For 14 crystals of space group I-4m2, the minimum optical phonon frequency and shear modulus were calculated with PET-MAD-S 1.6+D3(BJ) using UPET 0.3.1, and the results are collected in the table.

```
crystal      min. optical phonon at Γ (cm⁻¹)  shear modulus (GPa)
Hg7Se2S5                                17.0                 11.5
Ga3In2SbAs4                             34.2                 30.7
Ga3In2Sb5                               37.7                 24.4
Al2InBi3                                38.1                 22.4
Al2InSb3                                45.4                 23.8
Zn7Se2S5                                48.6                 32.9
Mg3Te2Se                                52.8                 14.8
Mg3Te2S                                 53.2                 16.1
Zn3Te2Se                                57.7                 26.6
Al2InAs3                                67.0                 34.6
LuYV2O8                                 75.2                 52.4
Al2InP3                                 87.8                 40.6
Ga3In2N5                                88.3                 82.5
Al2BAsP2                               110.8                 60.3
```

Across the table, the shear modulus was generally higher for crystals whose minimum optical phonon frequency was higher. Mg3Te2Se did not follow this tendency. Its minimum optical phonon frequency was higher than that of Ga3In2SbAs4 (52.8 cm⁻¹ against 34.2 cm⁻¹), yet its shear modulus was lower, at 14.8 GPa against 30.7 GPa. A nearly equal minimum optical phonon frequency did not mean a similar shear modulus: Al2InP3 (87.8 cm⁻¹) and Ga3In2N5 (88.3 cm⁻¹) gave a shear modulus of 40.6 GPa and 82.5 GPa, respectively. For Al2InP3 40.6 GPa, Al2InAs3 34.6 GPa, Al2InSb3 23.8 GPa, Al2InBi3 22.4 GPa, which differed only in one element taken from further down the same group, the shear modulus fell at each step. The shear modulus ranged from 11.5 GPa for Hg7Se2S5 to 82.5 GPa for Ga3In2N5, so these two crystals had the lowest and the highest shear modulus in the set.